**Survey of mean nearest-neighbour distance, formation energy, maximum zone-centre phonon frequency without LO shift and minimum optical phonon frequency in crystals that contain tin**

The table below lists the mean nearest-neighbour distance, formation energy, maximum zone-centre phonon frequency without LO shift and minimum optical phonon frequency of 8 crystals that contain tin, all calculated with PET-OMat-S in UPET.

```
crystal      structure  mean nearest-neighbour distance (Å)  formation energy (eV/atom)  max. phonon at Γ, no LO shift (cm⁻¹)  min. optical phonon at Γ (cm⁻¹)
Ge12SnC3            Pm                               2.1896                       0.437                                   602                             30.6
Ti2Ta3Sn2C3       P3m1                               2.2355                       0.431                                   663                            −47.9
SiGe2Sn           P3m1                               2.5138                       0.100                                   365                             41.7
NbNi4Sn          F-43m                               2.5474                      −0.173                                   370                            −42.5
CuPdSn2          P-3m1                               2.6961                      −0.271                                   210                            108.5
GdCo2GeSn         I4mm                               2.5295                      −0.427                                   283                             93.5
Y2CdPdSn4       P4/mmm                               3.1620                      −0.557                                   187                             45.9
MgSn2Pb2Se5       Imm2                               2.9324                      −0.617                                   201                            −71.5
```

Ge12SnC3 stands out with the highest formation energy in the table (0.437 eV/atom), and MgSn2Pb2Se5 has the lowest formation energy (−0.617 eV/atom). Crystals with a higher maximum zone-centre phonon frequency without LO shift mostly have a higher formation energy as well, though the trend is not strict. An exception to this trend shows up with Ti2Ta3Sn2C3 and Ge12SnC3. Although Ti2Ta3Sn2C3 has the higher maximum zone-centre phonon frequency without LO shift of the two (663 cm⁻¹ against 602 cm⁻¹), its formation energy is lower, at 0.431 eV/atom against 0.437 eV/atom. Negative values in this table of phonon frequencies are imaginary frequencies, listed with a minus sign by convention. Where they appear, the structure is not stable as given.